# Density and mean nearest-neighbour distance for a set of crystals of two elements

We calculate the density and mean nearest-neighbour distance of 15 crystals of two elements. We use vdW-DF-cx and run the calculations in SIESTA 5.4.2. The table below shows the results. We list the mean atomic mass for comparison. It comes from the formula, not from the calculations.

| crystal | structure | density (g/cm³) | mean atomic mass (u) | mean nearest-neighbour distance (Å) |
|---|---|---|---|---|
| MgI2 | CdI2 type | 4.51 | 92.70 | 2.94 |
| AgBr | rock salt | 6.57 | 93.89 | 2.87 |
| MgAu | CsCl type | 10.42 | 110.64 | 2.84 |
| LiI | wurtzite | 3.29 | 66.92 | 2.80 |
| PbSe | CsCl type | 8.98 | 143.09 | 3.25 |
| ZrSi | Cmmm | 5.57 | 59.65 | 2.75 |
| PtS2 | CdI2 type | 8.19 | 86.40 | 2.40 |
| ZrSe2 | CdI2 type | 5.61 | 83.06 | 2.69 |
| TiCu | P4/nmm | 6.66 | 55.71 | 2.57 |
| LuIn3 | Cu3Au type | 9.17 | 129.86 | 3.22 |
| RbBr | rock salt | 3.35 | 82.69 | 3.45 |
| SiGe | NiAs type | 4.57 | 50.36 | 2.64 |
| KN3 | I4/mcm | 1.22 | 20.28 | 1.76 |
| Nb3Au | Pm-3n | 11.30 | 118.92 | 2.67 |
| Ge3N4 | I-43d | 5.65 | 39.13 | 1.88 |

The mean nearest-neighbour distance ranges from 1.76 Å for KN3 to 3.45 Å for RbBr. Crystals with a higher mean atomic mass mostly have a larger mean nearest-neighbour distance as well. An exception is Nb3Au against RbBr: Nb3Au has the higher mean atomic mass of the two (118.92 u against 82.69 u), yet its mean nearest-neighbour distance of 2.67 Å is smaller than that of RbBr (3.45 Å). PtS2 and ZrSi also break the trend. PtS2 has the higher mean atomic mass, 86.40 u against 59.65 u. Yet its mean nearest-neighbour distance is smaller than that of ZrSi, 2.40 Å against 2.75 Å. Compare ZrSe2 with RbBr. The mean atomic mass is almost equal (83.06 u and 82.69 u). The mean nearest-neighbour distance is not (2.69 Å and 3.45 Å).